Computed values of Drude plasma energy, c-axis product of resistivity and mean free path and volume per atom: crystals of two elements

The table lists Drude plasma energy, c-axis product of resistivity and mean free path and volume per atom for 9 crystals of two elements, calculated with r2SCAN in the unnamed plane-wave code. Unlike the other quantities, the mean atomic mass requires no calculation beyond the formula.

| crystal | structure | Drude plasma energy (eV) | mean atomic mass (u) | c-axis product of resistivity and mean free path (×10⁻¹⁶ Ω m²) | volume per atom (Å³) |
|---|---|---|---|---|---|
| Ni3Sn | I4/mmm | 5.161 | 73.70 | 6.085 | 12.6 |
| RhRu | P4/nmm | 9.076 | 101.99 | 5.182 | 13.6 |
| Ta2Mo3 | R-3m | 6.250 | 129.95 | 11.271 | 16.5 |
| Al2Ru | P4/mmm | 6.533 | 51.68 | 12.928 | 16.7 |
| TiAu | P4/nmm | 4.080 | 122.42 | 27.023 | 16.8 |
| Sc2C | R-3m | 1.764 | 33.97 | 220.421 | 17.7 |
| ZrAu | P4/nmm | 4.488 | 144.10 | 17.634 | 19.9 |
| In5Ag | P4/mmm | 9.385 | 113.66 | 8.841 | 24.3 |
| La2C | R-3m | 3.503 | 96.61 | 34.490 | 28.2 |

Across the table, the Drude plasma energy ranges from 1.764 eV for Sc2C to 9.385 eV for In5Ag. Where the c-axis product of resistivity and mean free path is larger, the Drude plasma energy is mostly lower. An exception is Al2Ru: its c-axis product of resistivity and mean free path is larger than that of Ni3Sn (12.928 ×10⁻¹⁶ Ω m² against 6.085 ×10⁻¹⁶ Ω m²), but its Drude plasma energy is higher (6.533 eV against 5.161 eV).